## Calculated densities of states near the Fermi level for crystals that contain niobium

The table below lists the densities of states near the Fermi level of 11 crystals that contain niobium, which I calculated with r2SCAN in VASP 6.6.1. The structures were relaxed beforehand with PBE, not with the method used here. The mean atomic mass column comes straight from the formula, not from the calculations.

\begin{tabular}{lrrr}
\hline
crystal & structure & DOS within 0.2 eV of the Fermi level (states/eV per atom) & mean atomic mass (u) \\
\hline
Hf2Nb & P-3m1 & 0.84 & 150.0 \\
Ta2NbGe6 & C222 & 0.36 & 99.0 \\
NbGe2 & P6\_222 & 0.40 & 79.4 \\
HfNb2N3 & P-3m1 & 0.42 & 67.7 \\
ZrTaNbS6 & P3m1 & 0.26 & 61.9 \\
TaNb4C5 & R-3m & 0.37 & 61.3 \\
Nb3MoSi4 & Pm & 0.53 & 60.9 \\
Zr2TiNbSi4 & Pm & 0.42 & 54.4 \\
Nb5C2N3 & R-3m & 0.43 & 53.1 \\
Sr2NbRuO6 & I4/m & 0.32 & 46.5 \\
Ti3Nb2N5 & R-3m & 0.39 & 39.9 \\
\hline
\end{tabular}

The density of states near the Fermi level ranges from 0.26 states/eV per atom for ZrTaNbS6 to 0.84 states/eV per atom for Hf2Nb. In this set, knowing the density of states near the Fermi level of a crystal tells me little about its mean atomic mass. Averaged over the 3 crystals that contain tantalum, the density of states near the Fermi level is 0.33 states/eV per atom. For the rest it is 0.47 states/eV per atom.